# Calculation of substitution energy, distance to the site's neighbours and change in volume per atom for cadmium-doped crystals

The substitution energy, distance to the site's neighbours and change in volume per atom of 19 cadmium-doped crystals have been calculated with PBE, using VASP 6.6.1. The results are collected in the following table.

| crystal | crystal structure | defect | substitution energy (eV) | mean distance to neighbours (Å) | change in volume (%) |
|---|---|---|---|---|---|
| LaYAlGaO6 | R3 | Cd-doped, cell of 40 atoms | 7.7 | 2.1994 | 5.1 |
| Sc2GaIn3N6 | P4mm | Cd-doped, cell of 48 atoms | 5.7 | 2.4319 | 0.8 |
| LuAl2GaO6 | R3 | Cd-doped, cell of 40 atoms | 3.7 | 2.2804 | 2.9 |
| NaCrO2 | C2/m | Cd-doped, cell of 32 atoms | 3.5 | 2.4123 | 2.5 |
| GaN | wurtzite | Cd-doped, +4.5% biaxial strain in the (0001) plane, cell of 36 atoms | 3.2 | 2.2449 | 0.7 |
| NaLi7O4 | P-43m | Cd-doped, cell of 48 atoms | 3.2 | 2.4276 | 3.0 |
| Al3InN4 | P-43m | Cd-doped, cell of 32 atoms | 2.4 | 2.1921 | 0.3 |
| Al3Ga3PN5 | P3m1 | Cd-doped, cell of 36 atoms | 1.2 | 2.2379 | 1.0 |
| Ti4AlGeC2 | P-6m2 | Cd-doped, −1.2% biaxial strain in the (0001) plane, cell of 32 atoms | 0.9 | 2.9903 | 0.8 |
| AlGa2Sb3 | Cm | Cd-doped, cell of 24 atoms | 0.6 | 2.7891 | 1.1 |
| GaInSbAs | R3m | Cd-doped, cell of 28 atoms | 0.5 | 2.7062 | -0.9 |
| YAgO2 | P6_3/mmc | Cd-doped, +1.2% biaxial strain in the (0001) plane, cell of 32 atoms | 0.5 | 2.1946 | 0.9 |
| LiAg2Sn | Heusler | Cd-doped, cell of 32 atoms | 0.3 | 2.9651 | 1.0 |
| ScBiTeO2 | I4mm | Cd-doped, cell of 25 atoms | 0.1 | 2.4588 | 0.3 |
| LaTl3 | Cu3Au type | Cd-doped, cell of 32 atoms | 0.1 | 3.4356 | -0.3 |
| LiZn | Fd-3m | Cd-doped, cell of 32 atoms | 0.0 | 2.7649 | 2.0 |
| In | bcc | Cd-doped, cell of 32 atoms | 0.0 | 3.2506 | -0.5 |
| GaTe | NiAs type | Cd-doped, cell of 36 atoms | 0.0 | 3.0315 | 0.5 |
| Ag2BrCl | Imma | Cd-doped, cell of 32 atoms | -0.1 | 2.7530 | 2.4 |

Crystals with a higher substitution energy tend to have a smaller distance to the site's neighbours. This tendency is not followed by Cd-doped Sc2GaIn3N6 and Cd-doped YAgO2. Although Cd-doped Sc2GaIn3N6 has the higher substitution energy (5.7 eV, compared with 0.5 eV for Cd-doped YAgO2), its distance to the site's neighbours of 2.4319 Å is larger than the 2.1946 Å of Cd-doped YAgO2. For Cd-doped LaYAlGaO6 a substitution energy of 7.7 eV was obtained, the highest in the set, and for Cd-doped Ag2BrCl one of -0.1 eV, the lowest. The defect energies are calculated for neutral defects, with atoms exchanged with the pure elements.